### Crystals of two elements compared by effective electron mass and band gap

This table gives the effective electron mass and band gap of 12 crystals of two elements. The figures were calculated, using PBEsol within GPAW 26.7.0. The geometries used here come from an earlier relaxation with r2SCAN. Bear in mind that the mean atomic mass is a property of the formula alone and not an output of the calculations.

| crystal | electron mass (mₑ) | mean atomic mass (u) | band gap (eV) |
|---|---|---|---|
| Si5Ge7 (R3) | 0.27 | 54.07 | 0.303 |
| WSe3 (P4/ncc) | 0.37 | 105.19 | 0.676 |
| FeS2 (Pnnm) | 1.43 | 39.99 | 0.775 |
| TiS2 (I-42d) | 1.29 | 37.33 | 1.437 |
| K2Te (antifluorite) | 0.27 | 68.60 | 1.901 |
| SnO2 (P6_422) | 0.47 | 50.24 | 1.960 |
| SnO2 (P6_222) | 0.47 | 50.24 | 2.001 |
| ZnS (P6_3mc) | 0.17 | 48.72 | 2.041 |
| MgTe (zinc blende) | 0.17 | 75.95 | 2.205 |
| GeO2 (P6_222) | 0.56 | 34.88 | 3.217 |
| TiO2 (P6_222) | 1.17 | 26.62 | 3.250 |
| CO2 (P6_222) | 1.25 | 14.67 | 6.285 |

As a general trend, a crystal with a larger effective electron mass tends to have a lower mean atomic mass. The trend does not hold for WSe3 and ZnS. Although the effective electron mass of WSe3 is larger (0.37 mₑ against 0.17 mₑ), its mean atomic mass of 105.19 u is higher than the 48.72 u of ZnS. Keep in mind that PBEsol usually underestimates band gaps compared with measurement.